# Elastic constant C11, minimum optical phonon frequency and elastic constant C44 calculated for crystals of three elements

All values of elastic constant C11, minimum optical phonon frequency and elastic constant C44 in this table come from PET-OMat-S calculations performed with UPET 0.3.1 on 11 crystals of three elements.

| crystal | C11 (GPa) | min. optical phonon at Γ (cm⁻¹) | C44 (GPa) |
|---|---|---|---|
| Ti2Nb3N5 (I4/mmm) | 466 | 77.71 | 69 |
| Hf2V4C5 (R-3m) | 341 | 89.66 | 122 |
| Co2Cu2Pt (R3m) | 324 | 58.67 | 60 |
| TaIrSi (half-Heusler) | 285 | 193.61 | 87 |
| Ni3Pt3Pb2 (P-4m2) | 203 | 53.49 | 47 |
| Co6SiGe (P4/mmm) | 199 | 119.98 | 107 |
| MnPdSi (P-62m) | 189 | 82.01 | 77 |
| TiNbCu (P4/nmm) | 177 | 89.21 | 29 |
| Mg3PH3 (Pm-3m) | 112 | -276.99 | 34 |
| GaAuTe2 (R-3m) | 88 | 41.80 | 32 |
| CuAgSn2 (P-3m1) | 80 | 77.55 | 24 |

With 466 GPa, Ti2Nb3N5 shows the highest elastic constant C11 in the table, while the lowest elastic constant C11, 80 GPa, belongs to CuAgSn2. Moving to entries with a higher elastic constant C11, one usually finds that the elastic constant C44 is higher as well.

This does not hold for Ti2Nb3N5 compared with Co6SiGe. With a higher elastic constant C11, 466 GPa versus 199 GPa, Ti2Nb3N5 nonetheless has a lower elastic constant C44, 69 GPa versus 107 GPa. A further counterexample is given by Co2Cu2Pt relative to MnPdSi. Here the higher elastic constant C11 belongs to Co2Cu2Pt (324 GPa vs. 189 GPa), and yet Co2Cu2Pt has a lower elastic constant C44, 60 GPa as opposed to 77 GPa.

Imaginary phonon frequencies appear in this table with a negative sign. Any such value means that the structure is unstable in this form.